Calculated band gaps for crystals of space group Pm that contain oxygen

Calculations with r2SCAN+rVV10 in VASP 6.6.1 provide the band gaps of 9 crystals of space group Pm that contain oxygen, which are given in the table below. The geometries entering these calculations come from an earlier relaxation with PBEsol. Of the quantities listed, only the mean atomic mass is obtained from the formula rather than from the calculations. Calculations such as these say nothing about whether each crystal can be made, and some of the crystals exist only on paper.

```
crystal    band gap (eV)  mean atomic mass (u)
Li6VPO8            4.318                    16
Be3CdO4            2.222                    25
Li2TeH2O           0.551                    27
Na2TeH2O           1.772                    32
SiGe2SnO8          2.473                    35
TiV2WO8            0.000                    38
TiNb2WO8           0.000                    45
Hf2SiSnO8          3.474                    53
LiNbBi2O6          2.772                    61
```

No clear connection between the band gap and the mean atomic mass can be seen among these crystals.